Crystals that contain molybdenum compared by minimum optical phonon frequency, maximum zone-centre phonon frequency without LO shift and density

The following values of the minimum optical phonon frequency, maximum zone-centre phonon frequency without LO shift and density refer to 9 crystals that contain molybdenum and were obtained from PBE+D3(BJ) calculations performed with the unnamed code.

```
crystal           min. optical phonon at Γ (cm⁻¹)  max. phonon at Γ, no LO shift (cm⁻¹)  density (g/cm³)
V2Mo2O11 (R-3m)                              −461                                   992            3.691
MoSn3S8 (P-6m2)                               −68                                   385            4.719
Ta2Mo2O11 (R-3m)                               14                                  1027            5.145
WMoS2O2 (P-6m2)                                25                                   665            7.263
WMoTe2Se2 (P3m1)                               29                                   320            8.738
Mo4Te3Se5 (Pm)                                 29                                   331            7.472
WMoTe2S2 (P-6m2)                               30                                   404            8.084
MoTeSe (P-6m2)                                 31                                   336            7.668
MoSeS (P6_3mc)                                 33                                   438            6.217
```

Of all entries, the density is highest for WMoTe2Se2 and lowest for V2Mo2O11, the values being 8.738 g/cm³ and 3.691 g/cm³ respectively. The maximum zone-centre phonon frequency without LO shift and the density tend to move in opposite directions: where the maximum zone-centre phonon frequency without LO shift is higher, the density is mostly lower. WMoS2O2 and MoSn3S8 illustrate that the relation is not strict: WMoS2O2 has the higher maximum zone-centre phonon frequency without LO shift of the two (665 cm⁻¹ against 385 cm⁻¹), yet the higher density (7.263 g/cm³ against 4.719 g/cm³). The table reports phonon frequencies, with imaginary values written as negative numbers. A structure that has one or more of these is not stable in this form.